Below are 12 films with (010) faces with their mean nearest-neighbour distance and surface energy, calculated with CHGNet 0.3.0 using the chgnet package.

| crystal | crystal structure | film | mean nearest-neighbour distance (Å) | surface energy (J/m²) |
|---|---|---|---|---|
| CaCd2C3N6(010) | C2/m | 10.7 Å | 1.511 | 0.22 |
| MgV2O6(010) | C2/m | 3.5 Å | 1.754 | 0.24 |
| GaAl3N4(010) | Cm | 6.3 Å | 1.844 | 1.51 |
| MgZnO2(010) | Pmc2_1 | 16.8 Å | 1.968 | 1.13 |
| PtSi2SnC2(010) | Imm2 | 6.5 Å | 1.983 | 1.18 |
| ZrHfO4(010) | P2_1/m | 5.4 Å | 2.013 | 1.16 |
| LaTaO4(010) | Cmc2_1 | 22.0 Å | 2.033 | 0.61 |
| NiSi(010) | Pnma | 6.8 Å | 2.261 | 1.33 |
| AlCo(010) | C2/m | 5.8 Å | 2.431 | 1.80 |
| PdSe2(010) | Pa-3 | 12.7 Å | 2.504 | 0.04 |
| In3SbP2(010) | Imm2 | 12.9 Å | 2.590 | 0.21 |
| WMo2(010) | Fmmm | 11.1 Å | 2.693 | 2.05 |

Sorting by surface energy leaves the mean nearest-neighbour distance scattered without a visible pattern. The range of mean nearest-neighbour distance runs from 1.511 Å for CaCd2C3N6(010) up to 2.693 Å for WMo2(010).